# Computed density and formation energy for crystals that contain oxygen

We calculated the density and formation energy of 16 crystals that contain oxygen with PBE, using CP2K 2026.2, and collected the results in the table. Mean atomic masses were taken from the formulas, not from the calculations.

```
crystal            structure  density (g/cm³)  mean atomic mass (u)  formation energy (eV/atom)
CoPdSeO                  R3m              7.4                  65.1                      -0.294
SiGeS2O2                  C2              2.7                  32.8                      -1.222
BaPbO3      cubic perovskite              7.7                  78.5                      -1.640
MgZn4O5                  R3m              4.9                  36.6                      -1.641
CdSiGeSnO7                P1              5.2                  40.3                      -1.746
WSi2GeO8                  P3              3.3                  36.7                      -1.912
TaAsO4                  Cmmm              7.1                  53.3                      -1.981
Ti3Bi4O12               C2/m              7.6                  61.7                      -2.048
MgSi2SnO7                 C2              4.0                  28.3                      -2.360
Hf2ZnHgO6                R-3              9.5                  71.9                      -2.427
Ba2TaSbO6             P4/mmm              7.1                  67.3                      -2.435
Sr2MgWO6                I4/m              6.2                  47.9                      -2.783
La2Ta2O9                C2/m              6.7                  60.3                      -2.855
BaSrTi2O6              Fm-3m              5.4                  41.7                      -3.100
ScTaO4                 P-4m2              7.5                  48.3                      -3.107
BaSrHfTiO6              Pmm2              6.6                  54.7                      -3.272
```

There is a clear tendency in the table. Crystals whose mean atomic mass is higher usually have a density that is higher. An exception is La2Ta2O9: its mean atomic mass is higher than that of ScTaO4 (60.3 u against 48.3 u), yet its density is lower (6.7 g/cm³ against 7.5 g/cm³). Although the atoms of La2Ta2O9 are heavier than those of ScTaO4, it is the less dense of the two, because its volume per atom of 15.0 Å³ is larger than the 10.7 Å³ of ScTaO4. Likewise, Ba2TaSbO6 has a higher mean atomic mass than Ti3Bi4O12 (67.3 u and 61.7 u), while its density is lower (7.1 g/cm³ and 7.6 g/cm³). The extra room per atom decides the matter. With 15.8 Å³ per atom against 13.4 Å³, Ba2TaSbO6 is less dense than Ti3Bi4O12 despite its heavier atoms. Keep in mind that PBE tends to give slightly too large volumes, and therefore slightly too low densities.